**Computed electron affinity, ionisation energy and band gap in films that contain strontium**

Using CP2K 2026.2 with PBEsol, I calculated the electron affinity, ionisation energy and band gap of 9 films that contain strontium, as listed below. I used structures that had been relaxed beforehand with r2SCAN.

```
crystal	crystal structure	film	electron affinity (eV)	ionisation energy (eV)	band gap (eV)
BaSrO2(11-20)	P-6m2	7.3 Å	0.81	2.0	1.175
Sr3CrN3(0001)	P6_3/m	5.2 Å	1.69	2.2	0.510
Sr2PdO3(001)	Immm	12.7 Å	2.57	2.8	0.185
Sr3P4(010)	Fdd2	8.6 Å	2.23	3.2	0.993
SrCaCu2P2(11-20)	P-3m1	4.0 Å	2.67	3.5	0.869
Sr2TaGaO6(100)	I4/m	5.5 Å	1.54	4.9	3.367
RbSrCO3F(11-20)	P-6m2	13.2 Å	1.60	5.2	3.633
SrZrO3(001)	Pnma	8.6 Å	2.21	5.8	3.550
SrF2(111)	fluorite	6.6 Å	1.28	7.8	6.492
```

Crystals with a higher ionisation energy mostly had a larger band gap as well. One exception was Sr2PdO3(001): its ionisation energy was higher than that of BaSrO2(11-20) (2.8 eV against 2.0 eV), yet its band gap was smaller (0.185 eV against 1.175 eV). SrF2(111) had the largest band gap in the table (6.492 eV), and Sr2PdO3(001) had the smallest band gap (0.185 eV).